Calculations with PBE, performed in VASP, provide the band gap and formation energy of the 17 crystals of space group I4/mcm that contain oxygen shown below. The chemical formula fixes the mean atomic mass, so this quantity requires no calculation.

| crystal | mean atomic mass (u) | band gap (eV) | formation energy (eV/atom) |
|---|---|---|---|
| Ba3SiO5 | 57.79 | 3.536 | -2.8577 |
| LaScO3 | 46.37 | 3.317 | -3.4876 |
| LaLuO3 | 72.38 | 3.025 | -3.4675 |
| YScO3 | 36.37 | 2.994 | -3.3572 |
| ScAlO3 | 23.99 | 2.772 | -3.0816 |
| Ba3GeO5 | 62.73 | 2.739 | -2.4646 |
| Ba3HfO5 | 74.50 | 2.599 | -2.8715 |
| CaTiO3 | 27.19 | 2.277 | -3.1477 |
| PbTiO3 | 60.61 | 1.592 | -2.3019 |
| MgSnO3 | 38.20 | 1.427 | -1.7358 |
| RbBa4Sb3O | 112.90 | 0.949 | -1.2982 |
| Ba4NaSb3O | 105.95 | 0.609 | -1.3055 |
| CaMnO3 | 28.60 | 0.558 | -2.3016 |
| MgMnO3 | 25.45 | 0.486 | -1.9490 |
| SrMnO3 | 38.11 | 0.446 | -2.2782 |
| SrPbO3 | 68.56 | 0.172 | -1.6956 |
| CaIrO3 | 56.06 | 0.000 | -1.5780 |

Of the crystals listed, RbBa4Sb3O has the highest formation energy, at -1.2982 eV/atom, and LaScO3 has the lowest, at -3.4876 eV/atom. A larger band gap tends to go with a lower formation energy, although the relation is not strict. Against this tendency, the formation energy of RbBa4Sb3O is higher than that of SrMnO3, -1.2982 eV/atom as opposed to -2.2782 eV/atom, even though RbBa4Sb3O has the larger band gap of the two (0.949 eV as opposed to 0.446 eV). Ba3SiO5 likewise departs from the trend. Its band gap (3.536 eV) is larger than that of YScO3 (2.994 eV), while its formation energy, at -2.8577 eV/atom, is higher than the -3.3572 eV/atom of YScO3.